# Effective hole mass and refractive index for crystals that contain calcium

The table below covers 15 crystals that contain calcium. For each one it gives the effective hole mass and refractive index as I computed them with r2SCAN in the unnamed code.

| crystal | hole mass (mₑ) | long-wavelength refractive index |
|---|---|---|
| CaF2 (fluorite) | 2.0 | 1.5 |
| CsCaBr3 (P6_3/mmc) | 1.6 | 1.7 |
| CaMg3C8 (Immm) | 1.4 | 1.9 |
| BaCaTi2O6 (Amm2) | 1.3 | 2.3 |
| CaAlNO (Pmc2_1) | 1.2 | 2.0 |
| Ba4CaO5 (I4/m) | 1.0 | 2.0 |
| Ca2MgO3 (P-3m1) | 0.9 | 1.9 |
| Sr3CaO4 (Pm-3m) | 0.9 | 1.9 |
| CaO (rock salt) | 0.9 | 1.9 |
| CaCu2SiSeS3 (Cm) | 0.7 | 2.5 |
| CaS (rock salt) | 0.5 | 2.1 |
| CaMgSe2 (C2/m) | 0.4 | 2.1 |
| Ca2Mg4Te3S3 (C2/m) | 0.4 | 2.4 |
| CaTe (rock salt) | 0.4 | 2.4 |
| CaAlAsO (P6_3mc) | 0.3 | 2.4 |

Crystals with a higher refractive index mostly have a smaller effective hole mass, though not in every case. It doesn't hold for every pair. For BaCaTi2O6 I get a refractive index of 2.3 and an effective hole mass of 1.3 mₑ, for Ca2MgO3 a refractive index of 1.9 and an effective hole mass of 0.9 mₑ, so BaCaTi2O6 has the higher refractive index but its effective hole mass is larger.